Crystals of space group P3m1 that contain nitrogen: minimum direct gap, Young's modulus and maximum zone-centre phonon frequency without LO shift

For each of 7 crystals of space group P3m1 that contain nitrogen, the minimum direct gap, Young's modulus and maximum zone-centre phonon frequency without LO shift were calculated with LDA in Quantum ESPRESSO and entered in the table below.

```
crystal     minimum direct gap (eV)  Young's modulus (GPa)  max. phonon at Γ, no LO shift (cm⁻¹)
InB2N3                         0.55                  313.7                                1231.3
Y2Al3GaN6                      1.14                  290.3                                 721.4
YScAlN3                        1.33                  324.7                                 672.9
YScGaN3                        1.66                  230.5                                 626.6
Sc2Al3GaN6                     1.78                  408.8                                 777.5
YScInN3                        1.93                  280.5                                 600.4
Al3GaIn2N6                     2.17                  372.5                                 739.6
```

The highest Young's modulus belongs to Sc2Al3GaN6 (408.8 GPa) and the lowest to YScGaN3 (230.5 GPa). The Young's modulus and the maximum zone-centre phonon frequency without LO shift broadly go together: crystals whose Young's modulus is higher mostly have a higher maximum zone-centre phonon frequency without LO shift. A departure from this is found for Al3GaIn2N6 and InB2N3. Although the Young's modulus of Al3GaIn2N6 is higher (372.5 GPa versus 313.7 GPa), its maximum zone-centre phonon frequency without LO shift is lower (739.6 cm⁻¹ versus 1231.3 cm⁻¹). Substituting one element down its group changes the Young's modulus irregularly: YScAlN3 324.7 GPa, YScGaN3 230.5 GPa, YScInN3 280.5 GPa. Calculations of this kind do not show whether all of these crystals can be made, and some of them exist only on paper.